To get a feel for how such data can be read, we start from a table of 9 crystals with the zinc-blende structure. Their estimated Vickers hardness, lattice parameter a, elastic constant C11 and Poisson's ratio were calculated with PET-OMat-S in UPET.

| crystal | estimated Vickers hardness (GPa) | a (Å) | C11 (GPa) | Poisson's ratio |
|---|---|---|---|---|
| SiC | 28 | 4.376 | 384.2 | 0.16 |
| BP | 23 | 4.546 | 317.1 | 0.13 |
| SnC | 13 | 5.082 | 198.8 | 0.20 |
| GaP | 8 | 5.506 | 122.1 | 0.23 |
| AlSb | 4 | 6.230 | 75.0 | 0.26 |
| GaSb | 5 | 6.216 | 74.3 | 0.23 |
| InAs | 4 | 6.192 | 72.2 | 0.27 |
| GeSn | 4 | 6.214 | 67.8 | 0.24 |
| InSb | 2 | 6.634 | 50.1 | 0.31 |

There is a clear trend between the elastic constant C11 and the estimated Vickers hardness. On the whole, the crystals with a higher elastic constant C11 also show a higher estimated Vickers hardness. We should not expect the rule to hold for every pair. For AlSb and GaSb, the elastic constant C11 values are 75.0 GPa and 74.3 GPa, so AlSb has the higher one, but the estimated Vickers hardness values are 4 GPa and 5 GPa, and the estimated Vickers hardness of AlSb is lower. Averaged over the 3 crystals that contain antimony, the elastic constant C11 is 66.5 GPa. For all the other crystals, the average is 193.7 GPa.